For 11 films with (001) faces, the ionisation energy, surface energy and mean nearest-neighbour distance given below were calculated with PBE using Quantum ESPRESSO 7.5.

| crystal | crystal structure | film | ionisation energy (eV) | surface energy (J/m²) | mean nearest-neighbour distance (Å) |
|---|---|---|---|---|---|
| SnTe(001) | rock salt | 9.6 Å | 4.190 | 0.197 | 3.10 |
| PbS(001) | rock salt | 15.0 Å | 4.412 | 0.200 | 2.86 |
| Mg2ZnO3(001) | Immm | 18.1 Å | 4.412 | 1.993 | 2.09 |
| OsS2(001) | Pa-3 | 11.3 Å | 4.931 | 1.327 | 2.28 |
| K3BrCl2(001) | Immm | 20.7 Å | 5.626 | 0.269 | 3.17 |
| HfO2(001) | I4_1/amd | 7.9 Å | 5.918 | 1.217 | 2.07 |
| ZrO2(001) | I4_1/amd | 16.2 Å | 5.932 | 1.095 | 2.08 |
| SnS2(001) | Fd-3m | 10.6 Å | 6.013 | 0.289 | 2.55 |
| TiO2(001) | I4_1/amd | 9.7 Å | 6.238 | 1.046 | 1.95 |
| HfTiO4(001) | P2_1/c | 10.4 Å | 6.546 | 1.052 | 1.91 |
| ZnWO4(001) | P2/c | 10.0 Å | 7.743 | 0.761 | 1.84 |

A higher ionisation energy tends to go with a smaller mean nearest-neighbour distance, although not in every case. Take K3BrCl2(001) and Mg2ZnO3(001). The ionisation energy of K3BrCl2(001) is higher, 5.626 eV against 4.412 eV, but its mean nearest-neighbour distance, 3.17 Å, is larger than that of Mg2ZnO3(001), 2.09 Å. Likewise, SnS2(001) and HfO2(001) do not follow the pattern. With 6.013 eV, SnS2(001) has the higher ionisation energy of the two, compared with 5.918 eV for HfO2(001), yet the mean nearest-neighbour distance of SnS2(001) (2.55 Å) is larger than that of HfO2(001) (2.07 Å). ZnWO4(001) shows the highest ionisation energy in the table (7.743 eV), while SnTe(001) shows the lowest ionisation energy (4.190 eV). The 6 crystals that contain oxygen have a mean ionisation energy of 6.131 eV. For the others, the mean is 5.034 eV.